For 7 crystals that contain silver, we report the maximum atomic spin moments as obtained from calculations with r2SCAN+rVV10, run in the unnamed plane-wave code. The crystal structures used here had already been relaxed with PBE before these calculations were run. The column with the mean atomic mass is taken from the formula of each crystal rather than from the calculations.

| crystal | mean atomic mass (u) | max. spin moment of an atom (μB) |
|---|---|---|
| InCoAgSb (Pmn2_1) | 100.8 | 1.148 |
| Co5Ag2 (R-3m) | 72.9 | 2.031 |
| Co5AgPd (P2_1/m) | 72.7 | 2.040 |
| Co9Ag (Amm2) | 63.8 | 1.989 |
| Hf2FeAgO6 (R3) | 61.7 | 3.949 |
| FeAgO2 (Cmcm) | 48.9 | 3.889 |
| GaCoAgO3 (Pmn2_1) | 47.4 | 2.477 |

Among the crystals listed, the largest maximum atomic spin moment belongs to Hf2FeAgO6 (3.949 μB) and the smallest maximum atomic spin moment to InCoAgSb (1.148 μB). Looking at the mean atomic mass and the maximum atomic spin moment side by side, one tends to fall as the other rises: a higher mean atomic mass mostly comes with a smaller maximum atomic spin moment.

Set against GaCoAgO3, Hf2FeAgO6 breaks the pattern: with 61.7 u its mean atomic mass is higher than the 47.4 u of GaCoAgO3, but with 3.949 μB its maximum atomic spin moment is larger than the 2.477 μB of GaCoAgO3. Averaged over the 3 crystals that contain oxygen, the maximum atomic spin moment is 3.438 μB. For the remaining crystals the mean is 1.802 μB.